In a series of VASP calculations with HSE06, the maximum atomic spin moment and distance to the site's neighbours were determined for 6 point defects in crystals that contain sulfur, and the table summarizes the outcome.

| crystal | crystal structure | defect | max. spin moment of an atom (μB) | mean distance to neighbours (Å) |
|---|---|---|---|---|
| Mg2AlAgS4 | I-42m | Fe-doped, cell of 64 atoms | 3.6 | 2.388 |
| ZnS | P6_3mc | Ru-doped, cell of 32 atoms | 1.5 | 2.356 |
| Cu2SiS3 | Cc | 25% V | 1.3 | 2.244 |
| CuCSN | R3m | I-doped, cell of 32 atoms | 0.5 | 2.513 |
| AlAgS2 | I-42d | Sb-doped, cell of 32 atoms | 0.4 | 2.656 |
| HgS | zinc blende | 3.7% Pb | 0.0 | 2.793 |

The calculated distance to the site's neighbours reaches its largest value for HgS with 3.7% Pb, namely 2.793 Å, and its smallest for Cu2SiS3 with 25% V, namely 2.244 Å. A general tendency emerges from the data, in that a smaller distance to the site's neighbours is usually found in crystals with a larger maximum atomic spin moment. An exception to the trend appears when Fe-doped Mg2AlAgS4 is compared with Cu2SiS3 with 25% V. The maximum atomic spin moment of Fe-doped Mg2AlAgS4, 3.6 μB, is larger than that of Cu2SiS3 with 25% V, 1.3 μB, and still its distance to the site's neighbours is larger, 2.388 Å against 2.244 Å.